For each of 11 point defects in crystals that contain zinc, the table gives the distance to the site's neighbours and change in volume per atom, computed with PBEsol using the Quantum ESPRESSO code.

| crystal | crystal structure | defect | mean distance to neighbours (Å) | change in volume (%) |
|---|---|---|---|---|
| LiZnSb | P6_3mc | In-doped, cell of 24 atoms | 2.947 | 3.38 |
| TiZn3 | Cu3Au type | 25% Zr | 2.790 | 2.95 |
| V4Zn5 | I4/mmm | 10% In | 2.726 | 3.09 |
| LiZn2Ni | Heusler | 25% W | 2.586 | 1.67 |
| Cu2ZnSnS4 | I-4 | Na-doped, cell of 32 atoms | 2.573 | 1.93 |
| Zn2TeS | R3m | 25% Ga | 2.516 | 3.81 |
| ZnHgSeS | P3m1 | Ga-doped, cell of 36 atoms | 2.449 | 1.15 |
| ZnSnP2 | I-42d | Cu-doped, cell of 32 atoms | 2.263 | -2.81 |
| HfZnAl4N6 | Cm | 5.56% O | 2.139 | 0.23 |
| MgZnO2 | Pmn2_1 | 25% Al, +2% biaxial strain in the (001) plane | 1.822 | 0.79 |
| ZnSiN2 | R3m | B-doped, cell of 28 atoms | 1.431 | -3.09 |

A larger change in volume per atom tends to go with a larger distance to the site's neighbours in this table. One pair that breaks the pattern is Zn2TeS with 25% Ga and TiZn3 with 25% Zr. Although Zn2TeS with 25% Ga has a larger change in volume per atom (3.81 %, compared with 2.95 % for TiZn3 with 25% Zr), its distance to the site's neighbours is smaller (2.516 Å, compared with 2.790 Å). A further exception comes from MgZnO2 with 25% Al and Cu-doped ZnSnP2. The change in volume per atom of MgZnO2 with 25% Al is larger, 0.79 % compared with -2.81 %, but its distance to the site's neighbours of 1.822 Å is smaller than the 2.263 Å found for Cu-doped ZnSnP2.